This table brings together 12 crystals of space group P6/mmm and their densities. The numbers come from RPBE calculations run in the unnamed plane-wave code. The mean atomic mass is not a result of the calculations. It follows directly from the formula.

<table>
<tr><th>crystal</th><th>density (g/cm³)</th><th>mean atomic mass (u)</th></tr>
<tr><td>K</td><td>0.8</td><td>39</td></tr>
<tr><td>Al</td><td>2.6</td><td>27</td></tr>
<tr><td>B</td><td>2.6</td><td>11</td></tr>
<tr><td>Sc</td><td>2.9</td><td>45</td></tr>
<tr><td>Ga</td><td>5.8</td><td>70</td></tr>
<tr><td>Ge</td><td>6.1</td><td>73</td></tr>
<tr><td>Cd</td><td>7.4</td><td>112</td></tr>
<tr><td>Fe</td><td>7.4</td><td>56</td></tr>
<tr><td>Co</td><td>8.6</td><td>59</td></tr>
<tr><td>Rh</td><td>11.6</td><td>103</td></tr>
<tr><td>Ta</td><td>15.8</td><td>181</td></tr>
<tr><td>Pt</td><td>19.8</td><td>195</td></tr>
</table>

If you sort the crystals by mean atomic mass, the density generally climbs along with it, if not at every single step. Ga goes against this: its mean atomic mass is higher than that of Fe (70 u against 56 u), yet its density is lower (5.8 g/cm³ against 7.4 g/cm³). Ga is less dense than Fe even though its atoms are heavier. The reason is that they take up more room: the volume per atom is 20.1 Å³ for Ga against 12.5 Å³ for Fe. Since density is the mean atomic mass divided by the volume per atom, the extra room more than makes up for the extra mass. Of all the crystals in the table, Pt has the highest density at 19.8 g/cm³, while K has the lowest density at 0.8 g/cm³.